**Data set: minimum direct gaps of crystals that contain zinc**

We calculate the minimum direct gaps of 11 crystals that contain zinc with PBEsol, running SIESTA 5.4.2, and collect the results in this table. The crystal structures come from an earlier relaxation with HSE06. The formula alone fixes the mean atomic mass, so this column is not a calculated result.

```
crystal	structure	minimum direct gap (eV)	mean atomic mass (u)
ZnAg2SiTe4	I-4	0.72	102.45
Zn3Hg2Se5	Imm2	0.26	99.22
ZnTe	P6_422	0.47	96.49
Zn4CdSe3S2	R3m	1.31	67.50
LaZnPO	P4/nmm	0.70	62.82
MgZnSe2	I-42d	2.00	61.91
SrZn2P2	P-3m1	0.97	56.07
MgZn2CdS4	I-42m	2.10	49.46
TiZnO3	R-3	3.22	32.25
ZnSiN2	Pna2_1	3.93	30.37
ZnCN2	I-42d	4.13	26.35
```

As a rule, though not without exceptions, the minimum direct gap is smaller where the mean atomic mass is higher. ZnAg2SiTe4 and ZnTe run against this tendency: ZnAg2SiTe4 has the higher mean atomic mass (102.45 u against 96.49 u), yet its minimum direct gap is larger (0.72 eV against 0.47 eV). At 4.13 eV, the minimum direct gap of ZnCN2 is the largest in the table. Zn3Hg2Se5 sits at the other end with 0.26 eV.

These calculations do not show whether all of these crystals can be made, and some exist only on paper.